Calculated values of the lattice parameter a, transverse speed of sound, density of states near the Fermi level and elastic constant C11 are reported here for 11 crystals with the Heusler structure. All calculations used r2SCAN as implemented in VASP 6.6.1.

| crystal | a (Å) | transverse speed of sound (km/s) | DOS within 0.2 eV of the Fermi level (states/eV per atom) | C11 (GPa) |
|---|---|---|---|---|
| HfRu2Sn | 6.40 | 3.1 | 0.098 | 390 |
| FeCo2Pb | 6.08 | 2.3 | 0.167 | 215 |
| ZrCo2Sn | 6.26 | 3.1 | 0.195 | 254 |
| MnCo2Ge | 5.69 | 3.5 | 0.313 | 307 |
| MgNi2Sb | 6.11 | 2.5 | 0.399 | 160 |
| MgNi2Sn | 6.11 | 2.7 | 0.483 | 165 |
| FeNi2Sb | 5.98 | 2.1 | 0.620 | 185 |
| MnRu2Sn | 6.20 | 3.1 | 0.790 | 306 |
| AlGaRu2 | 5.98 | 3.5 | 0.798 | 342 |
| TiAlNi2 | 5.85 | 3.4 | 0.817 | 239 |
| TiAlRu2 | 6.06 | 3.5 | 0.857 | 365 |

Elastic constant C11 and transverse speed of sound broadly go together in this set, with a higher elastic constant C11 usually matched by a higher transverse speed of sound. The tendency does not hold for HfRu2Sn compared with MnCo2Ge. Although the elastic constant C11 of HfRu2Sn is higher, 390 GPa as opposed to 307 GPa, its transverse speed of sound of 3.1 km/s is lower than the 3.5 km/s of MnCo2Ge. FeCo2Pb and MgNi2Sn also do not follow the trend. The elastic constant C11 is higher for FeCo2Pb (215 GPa) than for MgNi2Sn (165 GPa), while the transverse speed of sound of FeCo2Pb (2.3 km/s) is lower than that of MgNi2Sn (2.7 km/s). Averaged over the 3 crystals that contain aluminium, the transverse speed of sound is 3.5 km/s. For the remaining crystals the mean is 2.8 km/s.